This memo collects calculated electron affinity, ionisation energy and minimum direct gap for 11 films that contain oxygen. The calculations were run with PBEsol+U in SIESTA. The structures used here come from an earlier relaxation with PBEsol.

```
crystal,crystal structure,film,electron affinity (eV),ionisation energy (eV),minimum direct gap (eV)
BaSrTiSnO6(100),I-4,11.3 Å,3.5,5.90,2.55
TiSnO4(100),Pmn2_1,9.2 Å,4.8,6.19,1.36
TiO2(110),P4_2/mnm,6.5 Å,4.7,7.39,2.67
TiSiO4(100),Cmmm,12.5 Å,6.1,7.69,1.60
ScInCu2O4(010),C2/m,6.5 Å,3.7,4.81,1.12
ZrTiO4(010),P2/c,15.4 Å,4.4,7.81,3.51
AlCuO2(100),Pna2_1,7.8 Å,4.1,5.69,1.89
MgTi2O5(001),Cmcm,10.0 Å,3.1,5.81,3.14
AlInCu2O4(11-20),P-3m1,7.7 Å,4.2,4.81,0.62
Cu2O(111),Pn-3m,7.3 Å,4.3,5.20,0.94
Cs2CuAuO2(010),C2/m,5.8 Å,0.5,2.05,1.52
```

The ionisation energy and the electron affinity mostly move in the same direction. A crystal with a higher ionisation energy usually also has a larger electron affinity. Comparing MgTi2O5(001) with AlInCu2O4(11-20) shows an exception. The ionisation energy of MgTi2O5(001) is higher (5.81 eV against 4.81 eV), while its electron affinity is smaller (3.1 eV against 4.2 eV). The largest electron affinity in the table belongs to TiSiO4(100) (6.1 eV), and the smallest belongs to Cs2CuAuO2(010) (0.5 eV).